# Crystals that contain zinc and their calculated volume per atom, density and minimum direct gap

Calculations with revPBE+D3 in SIESTA 5.4.2 give the volume per atom, density and minimum direct gap for the 13 crystals that contain zinc in the table below. The mean atomic mass column is read off the formula of each crystal and was not calculated.

| crystal | structure | volume per atom (Å³) | density (g/cm³) | mean atomic mass (u) | minimum direct gap (eV) |
|---|---|---|---|---|---|
| ZnPbTe2 | P-4m2 | 37.84 | 5.790 | 131.9 | 1.47 |
| ZnCdTe2 | P-4m2 | 31.89 | 5.637 | 108.2 | 1.10 |
| Zn3Cd2Te4Se | Imm2 | 29.37 | 5.713 | 101.0 | 1.07 |
| MgZnTe2 | P-4m2 | 31.25 | 4.582 | 86.2 | 1.86 |
| Zn3CdSe4 | Pm | 24.43 | 5.306 | 78.1 | 1.30 |
| Zn3TeSeS | P3m1 | 23.18 | 5.191 | 72.5 | 0.68 |
| ZnSe | wurtzite | 23.14 | 5.179 | 72.2 | 1.64 |
| Zn6Te2SeS3 | P31m | 22.55 | 5.047 | 68.6 | 1.05 |
| Zn2SeS | P-4m2 | 20.84 | 4.816 | 60.4 | 2.00 |
| ZnS | wurtzite | 19.66 | 4.116 | 48.7 | 2.65 |
| ZnS | P6_3mc | 19.64 | 4.120 | 48.7 | 2.59 |
| CaZnO2 | P3m1 | 14.86 | 3.839 | 34.4 | 1.97 |
| MgZnO2 | R3m | 12.40 | 4.072 | 30.4 | 1.85 |

The minimum direct gap ranges from 0.68 eV for Zn3TeSeS up to 2.65 eV for ZnS (wurtzite). If we compare two crystals, the one with the higher density will in most cases have the smaller minimum direct gap. ZnPbTe2 and Zn3TeSeS go against this. Although ZnPbTe2 has the higher density of the two (5.790 g/cm³ and 5.191 g/cm³), its minimum direct gap of 1.47 eV is larger than the 0.68 eV of Zn3TeSeS.